Minimum direct gaps across crystals that contain sodium

This table covers 6 crystals that contain sodium. Their minimum direct gaps were calculated in VASP at the G0W0@PBEsol level. Structural relaxation was done separately, with LDA. The mean atomic mass is not a calculated result but follows from the formula.

```
crystal                    mean atomic mass (u)  minimum direct gap (eV)
NaBiO3 (R3c)                                 56                     1.44
NaYAsBr (R3m)                                67                     3.01
NaNbO3 (R3c)                                 33                     4.27
Na3ClO (Pm-3m)                               24                     4.41
NaTaO3 (cubic perovskite)                    50                     4.50
NaYF4 (R-3m)                                 31                    10.58
```

Crystals with a higher mean atomic mass tend to have a smaller minimum direct gap. Compare NaYAsBr and NaBiO3: NaYAsBr has the higher mean atomic mass, 67 u against 56 u, yet its minimum direct gap of 3.01 eV is larger than the 1.44 eV found for NaBiO3.